Crystals of three elements: Fermi velocity, formation energy and electron–phonon coupling constant

The table lists the Fermi velocity, formation energy and electron–phonon coupling constant of 12 crystals of three elements, calculated with r2SCAN in the unnamed code.

```
crystal     structure  mean Fermi velocity (×10⁵ m/s)  formation energy (eV/atom)  electron–phonon coupling λ
AlGaCo2        P4/mmm                            2.42                      -0.363                       0.077
NbVN2            P3m1                            2.83                      -0.938                       0.879
TaVC             P3m1                            2.96                      -0.614                       0.185
HfTiN2            R3m                            4.96                      -1.619                       0.554
AlGaRu2       Heusler                            5.23                      -0.521                       0.397
TiTaC2          P-4m2                            5.82                      -0.357                       0.349
Ta2AlC            R3m                            6.11                      -0.608                       0.323
TaNb2W          F-43m                            6.19                      -0.035                       0.731
TaNb2W        Heusler                            6.31                      -0.008                       0.707
TaNbW2        Heusler                            6.83                      -0.062                       0.450
InNiSb   half-Heusler                            7.58                      -0.182                       0.239
AuPdSn2         P-3m1                           10.19                      -0.331                       0.480
```

AuPdSn2 has the highest Fermi velocity, at 10.19 ×10⁵ m/s. AlGaCo2 has the lowest, at 2.42 ×10⁵ m/s. Crystals with a higher Fermi velocity mostly have a higher formation energy as well. HfTiN2 goes against this tendency. Its Fermi velocity is higher than that of AlGaCo2 (4.96 ×10⁵ m/s against 2.42 ×10⁵ m/s), yet its formation energy is lower (-1.619 eV/atom against -0.363 eV/atom).